### Table of band gaps for crystals of space group Ima2

The table below lists the band gaps of 8 crystals of space group Ima2, which we calculate with LDA in Quantum ESPRESSO 7.5. The formula gives the mean atomic mass, so no calculation enters it.

| crystal | mean atomic mass (u) | band gap (eV) |
|---|---|---|
| SiO2 | 20.0 | 5.689 |
| GeO2 | 34.9 | 3.707 |
| HfSnN2 | 81.3 | 1.481 |
| GeSnN2 | 54.8 | 0.641 |
| FeCoB | 41.9 | 0.000 |
| Ta2NbP3 | 91.3 | 0.000 |
| Ta2NbN3 | 82.8 | 0.000 |
| Ta2NbC3 | 81.8 | 0.000 |

For the 3 crystals that contain niobium, the mean band gap is 0.000 eV. For all others it is 2.304 eV. The table shows a tendency for band gap to fall where mean atomic mass rises. The tendency does not hold for HfSnN2 and FeCoB. With 81.3 u against 41.9 u, HfSnN2 has the higher mean atomic mass, yet its band gap (1.481 eV) is larger than that of FeCoB (0.000 eV).